The following values of volume per atom, Debye temperature and band gap were calculated for 12 crystals of three elements with r2SCAN, using VASP.

```
crystal                     volume per atom (Å³)  elastic Debye temperature (K)  band gap (eV)
Al6AsN5 (P31m)                              11.9                          786.0          3.483
Si2GeO6 (C2)                                12.9                          473.9          5.425
CsCdCl3 (cubic perovskite)                  29.1                          223.6          2.457
AlIn2Sb3 (C222_1)                           33.2                          229.0          0.657
Nb4CN3 (Pm-3m)                              10.9                          665.7          0.000
AgGaS2 (P-4m2)                              21.4                          262.4          1.117
InAlSb2 (P-4m2)                             32.2                          243.2          0.928
VNi4Mo (Pmmm)                               11.6                          474.0          0.000
SiGe2Pb (P-4m2)                             26.0                          269.6          0.000
CaCdF4 (P4/mmm)                             13.3                          404.9          4.909
Ca3GeN (Pm-3m)                              22.1                          427.4          0.000
GaAl3As4 (Pm)                               22.8                          384.8          1.598
```

Where the Debye temperature is higher, the volume per atom is usually smaller. The tendency does not hold for GaAl3As4 and AgGaS2. The Debye temperature of GaAl3As4 is higher, 384.8 K against 262.4 K, but its volume per atom, 22.8 Å³, is larger than that of AgGaS2, 21.4 Å³.